# Worked example: ionisation energy and band gap of single layers

We look at 10 single layers. The table gives their ionisation energy and band gap. The values were calculated in VASP with HSE06. All structures were first relaxed. This was done with PBE+D3(BJ).

| crystal | ionisation energy (eV) | band gap (eV) |
|---|---|---|
| MoTe4Br | 5.57 | 1.618 |
| HfSe2 | 5.99 | 1.205 |
| ZrSe2 | 6.03 | 1.061 |
| WS2 | 6.06 | 2.434 |
| WS3 | 6.19 | 1.676 |
| GaInSeS | 6.39 | 2.278 |
| Hg6Si2O7 | 6.42 | 3.271 |
| ZrSn3Se8 | 6.53 | 0.876 |
| TiSe2 | 6.66 | 1.395 |
| HfSnS4 | 7.19 | 1.159 |

Of all the crystals, HfSnS4 has the highest ionisation energy. It is 7.19 eV. At the other end stands MoTe4Br, with 5.57 eV. There is no clear connection between the ionisation energy and the band gap in these data.